## Table of band gaps for crystals of two elements

The table lists the band gaps of 11 crystals of two elements, as calculated with PBE+D3(BJ) in Quantum ESPRESSO. The geometries used here were obtained from an earlier relaxation with PBEsol. No calculation is involved in the mean atomic mass, which is fixed by the formula.

```
crystal  structure  mean atomic mass (u)  band gap (eV)
LaAu2         Imma                   178            0.0
NaBr     rock salt                    51            4.2
InF3          R-3c                    43            4.3
Si3N4       P6_3/m                    20            4.3
Al2Se3          Cc                    58            1.9
InN       wurtzite                    64            0.0
RbCl     rock salt                    60            5.1
SnO2            P1                    50            2.3
InF3     ReO3 type                    43            4.0
Cs2O          R-3m                    94            1.0
SbO2          C2/c                    51            2.3
```

In general, the band gap is smaller where the mean atomic mass is higher. One exception is given by RbCl and SnO2, with values of mean atomic mass of 60 u and 50 u and values of band gap of 5.1 eV and 2.3 eV. Here the crystal with the higher mean atomic mass, RbCl, has the larger band gap.